### Calculated mean nearest-neighbour distance, interlayer binding energy and layer spacing of sheets that contain tellurium

The table below lists the mean nearest-neighbour distance, interlayer binding energy and layer spacing of 10 sheets that contain tellurium, all calculated with r2SCAN+D3(BJ) in VASP 6.6.1.

| crystal | form | mean nearest-neighbour distance (Å) | binding energy of the two layers (J/m²) | layer spacing (Å) |
|---|---|---|---|---|
| ZnSnTe2 | turned 180°, Te over a hollow | 2.7056 | 0.2681 | 8.32 |
| ScSbTe3 | turned 180°, Te over Te | 2.9323 | 0.1998 | 11.07 |
| WTeS | turned 180°, S over W | 2.5227 | 0.4560 | 6.66 |
| MoTeS | turned 180°, Te over S | 2.5193 | 0.3023 | 7.19 |
| NbTeSe | parallel, Se over Nb | 2.6646 | 0.4559 | 6.66 |
| Sb2TeSe2 | parallel, Se over Se | 2.8689 | 0.1888 | 10.79 |
| HgPbTe2 | parallel, Te over a hollow | 2.8896 | 0.2635 | 8.52 |
| BiSbTe2Se | parallel, Te over Sb | 3.0098 | 0.2936 | 10.42 |
| Bi2TeSe2 | parallel, Se over Te | 2.9400 | 0.3151 | 9.96 |
| Ga2TeSe | parallel, Te over Ga | 2.4963 | 0.2472 | 8.27 |

There is a rough trend that the mean nearest-neighbour distance is larger where the layer spacing is larger. Ga2TeSe and NbTeSe do not follow this. The layer spacing of Ga2TeSe is larger (8.27 Å versus 6.66 Å), but its mean nearest-neighbour distance of 2.4963 Å is smaller than the 2.6646 Å of NbTeSe. The mean nearest-neighbour distance ranges from 2.4963 Å for Ga2TeSe up to 3.0098 Å for BiSbTe2Se.